I computed the formation energy, mean nearest-neighbour distance, minimum direct gap and effective hole mass of 10 crystals of four elements at the r2SCAN level with the unnamed code, and the table below summarizes the values.

| crystal | formation energy (eV/atom) | mean nearest-neighbour distance (Å) | minimum direct gap (eV) | hole mass (mₑ) |
|---|---|---|---|---|
| BaSn2PbO6 (Amm2) | -2.0111 | 2.1656 | 2.5 | 1.43 |
| K2La2Si3O10 (I4/mmm) | -2.9284 | 1.9363 | 4.1 | 1.33 |
| KScHf2O6 (I-42m) | -3.3648 | 2.1500 | 3.7 | 1.24 |
| LuScAl2O6 (I-42m) | -3.4558 | 1.9276 | 3.5 | 1.19 |
| SrCaHf2O6 (I-42m) | -3.6181 | 2.1634 | 4.8 | 0.92 |
| Zn2GaNO2 (Cmc2_1) | -1.2950 | 1.9187 | 1.6 | 0.66 |
| MgZn3Te2Se2 (P3m1) | -0.7737 | 2.5437 | 1.0 | 0.34 |
| Zn3Be2Te3Se2 (R3m) | -0.6104 | 2.4147 | 1.4 | 0.32 |
| Y2TaN3O (Immm) | -1.9711 | 2.0625 | 0.6 | 0.30 |
| GaIn2As2P (I-4m2) | -0.3910 | 2.5204 | 0.5 | 0.09 |

The formation energy ranges from -3.6181 eV/atom for SrCaHf2O6 to -0.3910 eV/atom for GaIn2As2P. There is a general tendency for the minimum direct gap to be smaller when the formation energy is higher. The tendency does not hold for K2La2Si3O10 and LuScAl2O6. The formation energy of K2La2Si3O10 is higher (-2.9284 eV/atom, against -3.4558 eV/atom for LuScAl2O6). Its minimum direct gap is larger (4.1 eV, against 3.5 eV). Another exception concerns Zn3Be2Te3Se2 and Y2TaN3O. Although the formation energy of Zn3Be2Te3Se2 is higher (-0.6104 eV/atom compared with -1.9711 eV/atom), its minimum direct gap (1.4 eV) is larger than that of Y2TaN3O (0.6 eV). I find a mean formation energy of -2.6635 eV/atom for the 7 crystals that contain oxygen, and -0.5917 eV/atom for the rest.